**The calculated Young's modulus, Debye temperature and bulk modulus of a set of crystals of space group Cc**

Using SevenNet-l3i5 in SevenNet, we calculated the Young's modulus, Debye temperature and bulk modulus of 9 crystals of space group Cc, and the results are collected in the table below.

| crystal | Young's modulus (GPa) | elastic Debye temperature (K) | bulk modulus (GPa) |
|---|---|---|---|
| CrMoN2 | 386.36 | 687.9 | 311.82 |
| SiCO4 | 104.68 | 621.5 | 44.78 |
| LaScBe2O5 | 131.88 | 497.5 | 93.42 |
| NbSbO5 | 168.19 | 492.6 | 113.54 |
| Mg2SiSnO6 | 113.48 | 484.5 | 70.09 |
| GeCO4 | 81.15 | 448.3 | 44.64 |
| NbAsO5 | 102.51 | 438.3 | 45.49 |
| NbBiO5 | 119.04 | 368.1 | 85.62 |
| GaCuSeS | 68.06 | 278.1 | 66.68 |

No crystal in the table has a bulk modulus above that of CrMoN2, which comes to 311.82 GPa, and none falls below that of GeCO4, at 44.64 GPa. A higher Young's modulus tends to go with a higher bulk modulus in this table.

One pair that breaks the pattern is SiCO4 and GaCuSeS. Although SiCO4 has a higher Young's modulus (104.68 GPa, compared with 68.06 GPa for GaCuSeS), its bulk modulus is lower (44.78 GPa, compared with 66.68 GPa). Down the group, in NbAsO5 45.49 GPa, NbSbO5 113.54 GPa, NbBiO5 85.62 GPa, the bulk modulus rises and falls rather than following a steady course.

Calculations of this type do not settle whether every crystal listed here can be made, and some of them are purely hypothetical.